## A table of formation energy and band gap for crystals of 5 elements

We report the formation energy and band gap of 7 crystals of 5 elements, calculated at the PBEsol level with VASP. We list the mean atomic mass for reference. It follows from the formula.

```
crystal          structure  mean atomic mass (u)  formation energy (eV/atom)  band gap (eV)
Sc6AlGa2InN10         Amm2                 34.55                       -1.32            0.2
KLaTaFeO6            F-43m                 51.08                       -2.52            0.0
BaSrHfPbO6        P4_2/mmc                 70.66                       -2.61            1.7
Al3Ga2In4Sb3As6         Cm                 83.03                       -0.18            0.0
Mn2Fe2CoNiPt2           Pc                 91.17                        0.09            0.0
TaNb3BiAsP2             Pm                100.69                       -0.56            0.0
CsRbPbI5Br            Imm2                126.66                       -1.04            0.0
```

The formation energy and the band gap broadly move in opposite directions: where the formation energy is higher, the band gap is mostly smaller. Sc6AlGa2InN10 and KLaTaFeO6 go against this trend: Sc6AlGa2InN10 has the higher formation energy of the two (-1.32 eV/atom against -2.52 eV/atom), yet its band gap is larger (0.2 eV against 0.0 eV). The formation energy ranges from -2.61 eV/atom for BaSrHfPbO6 to 0.09 eV/atom for Mn2Fe2CoNiPt2.